For 10 crystals of space group P-4m2 that contain oxygen, the formation energy, volume per atom and band gap shown below come from calculations with LDA, run in SIESTA.

| crystal | formation energy (eV/atom) | volume per atom (Å³) | band gap (eV) |
|---|---|---|---|
| TiGeO4 | -2.5732 | 9.445 | 1.8 |
| HfTiO4 | -3.6704 | 9.969 | 2.4 |
| HfNbO4 | -3.3961 | 10.307 | 0.0 |
| ZrGeO4 | -2.6928 | 10.348 | 0.9 |
| ZrHfO4 | -3.9565 | 10.690 | 4.1 |
| HfSnO4 | -2.9002 | 11.011 | 1.7 |
| CdCuO2 | -0.9790 | 11.284 | 0.0 |
| CdCoO2 | -0.9396 | 12.877 | 0.0 |
| Pb2SO | -0.6287 | 21.560 | 0.0 |
| Pb2SeO | -0.4543 | 22.913 | 0.0 |

Split the table in two. The 4 crystals that contain hafnium average 2.0 eV in band gap, the remainder 0.5 eV. By and large, the higher the formation energy, the smaller the band gap. The tendency has exceptions, among them TiGeO4 and HfNbO4. Although the formation energy of TiGeO4 is higher, at -2.5732 eV/atom against -3.3961 eV/atom, its band gap is larger: 1.8 eV against 0.0 eV.